## Computed change in volume per atom and distance to the site's neighbours of point defects in crystals that contain lithium

This entry collects change in volume per atom and distance to the site's neighbours of 15 point defects in crystals that contain lithium, each obtained with PET-OMAD-S in UPET.

| crystal | crystal structure | defect | change in volume (%) | mean distance to neighbours (Å) |
|---|---|---|---|---|
| LiScSn | half-Heusler | Cd-doped, cell of 24 atoms | 2.206 | 2.83 |
| Li5AlAgSn | R3m | Mg-doped, cell of 32 atoms | 1.768 | 3.03 |
| LiBeCuIr | F-43m | Pt-doped, cell of 32 atoms | 0.976 | 2.40 |
| LiAsSe2 | C2/m | Sn-doped, cell of 32 atoms | 0.813 | 2.72 |
| Li2IrReO6 | R3 | Mo-doped, cell of 40 atoms | 0.306 | 1.91 |
| NaLiPd6 | C2/m | 4.17% Pt, +2% biaxial strain in the (001) plane | 0.071 | 2.74 |
| LiInO2 | I4_1/amd | 10% Mg | -0.026 | 2.09 |
| LiInO | P4/mmm | Cd-doped, −1.5% biaxial strain in the (001) plane, cell of 24 atoms | -0.086 | 2.30 |
| LiBi | P4/mmm | 25% Zn | -0.250 | 3.20 |
| Li2Mg2BiAs | P-4m2 | 25% Sn | -0.506 | 2.81 |
| LiBr | wurtzite | Cu-doped, cell of 36 atoms | -0.740 | 2.44 |
| Li6AlCu | P-6m2 | 5.56% Ag | -1.702 | 2.78 |
| Li6Tl5Cd | P3m1 | Zn-doped, cell of 36 atoms | -1.805 | 3.09 |
| Li11Mg | P-6m2 | Cu-doped, cell of 48 atoms | -2.712 | 2.92 |
| Li3Ag | P6_3/mmc | 16.7% Pd | -3.094 | 2.76 |

Among these crystals, the largest change in volume per atom belongs to Cd-doped LiScSn and the smallest change in volume per atom to Li3Ag with 16.7% Pd. Sorting by distance to the site's neighbours does not bring the changes in volume per atom into any clear order. NaLiPd6 with 4.17% Pt and Li3Ag with 16.7% Pd nearly match in distance to the site's neighbours, at 2.74 Å and 2.76 Å, while their changes in volume per atom of 0.071 % and -3.094 % are well apart.